Data set: band gaps of crystals of space group Pmn2_1

We calculate the band gaps of 10 crystals of space group Pmn2_1 with PBE, running Quantum ESPRESSO 7.5, and collect the results in this table. The calculations start from structures already relaxed with LDA. The mean atomic mass does not come from the calculations. It follows directly from the formula.

```
crystal     mean atomic mass (u)  band gap (eV)
SiGeO4                     27.45            3.3
TiGeO4                     30.75            1.8
GeSnO4                     42.56            1.4
CoNiSi2                    43.45            0.0
Ti2Ni2SiGe                 52.31            0.0
IrPS                       85.08            1.2
Hf2Ni2SiGe                 95.85            0.0
PtIrSi2                   110.87            0.0
IrSbS                     115.35            0.5
IrBiS                     144.42            0.0
```

The 3 crystals that contain oxygen have a mean band gap of 2.2 eV. The others average 0.2 eV. The data show a tendency for the mean atomic mass to fall as the band gap rises, so crystals with a larger band gap mostly show a lower mean atomic mass. IrSbS and CoNiSi2 run against this tendency: IrSbS has the larger band gap (0.5 eV against 0.0 eV), yet its mean atomic mass is higher (115.35 u against 43.45 u).